### Calculated density and mean nearest-neighbour distance for crystals of space group P4/nmm

Using GPAW 26.7.0 with LDA, I calculated the density and mean nearest-neighbour distance of 8 crystals of space group P4/nmm, as listed below. The mean atomic mass did not need a calculation and simply followed from the chemical formula.

\begin{tabular}{lrrr}
\hline
crystal & mean atomic mass (u) & density (g/cm³) & mean nearest-neighbour distance (Å) \\
\hline
LaAgPb2 & 165.3 & 10.6 & 3.089 \\
InSb & 118.3 & 7.4 & 2.963 \\
HfSiTe & 111.4 & 9.1 & 2.725 \\
NaCuTe & 71.4 & 5.7 & 2.785 \\
SnO & 67.4 & 6.9 & 2.198 \\
WO3 & 58.0 & 7.2 & 1.804 \\
ScAlN2 & 25.0 & 4.3 & 2.002 \\
NaLiS & 20.7 & 2.1 & 2.527 \\
\hline
\end{tabular}

The lowest density belonged to NaLiS (2.1 g/cm³) and the highest density to LaAgPb2 (10.6 g/cm³). There was a general tendency for a higher density to go with a higher mean atomic mass. This did not hold for WO3 compared with NaCuTe. With a higher density of 7.2 g/cm³ against 5.7 g/cm³, WO3 still had a lower mean atomic mass, 58.0 u against 71.4 u. Even with heavier atoms, NaCuTe ended up less dense than WO3, because its volume per atom of 20.95 Å³ was larger than the 13.45 Å³ of WO3. Density follows directly from mean atomic mass divided by volume per atom.